12 crystals of space group P2 that contain oxygen were calculated with PBEsol in CP2K. The table gives their effective electron mass and band gap. Structures were relaxed beforehand with r2SCAN.

| crystal | electron mass (mₑ) | band gap (eV) |
|---|---|---|
| YTaNbAlO8 | 4.2 | 3.39 |
| Lu2TaNbO8 | 4.2 | 3.50 |
| LuYTaNbO8 | 3.6 | 3.52 |
| LuTa2AlO8 | 2.3 | 3.60 |
| YScTaNbO8 | 2.1 | 3.64 |
| LuYTa2O8 | 1.8 | 4.03 |
| YTaNbInO8 | 1.8 | 3.31 |
| LaLuTa2O8 | 1.8 | 3.98 |
| LaYNb2O8 | 1.7 | 3.35 |
| MgCdMo2O8 | 1.6 | 2.39 |
| SiGeO4 | 0.5 | 4.28 |
| HfSn3O8 | 0.3 | 2.25 |

Knowing the effective electron mass of an entry says little about its band gap in this table. Averaged over the 8 crystals that contain tantalum, the effective electron mass is 2.7 mₑ. The remaining entries average 1.0 mₑ. Whether every crystal here can actually be made is not settled by these calculations, and some are known only on paper.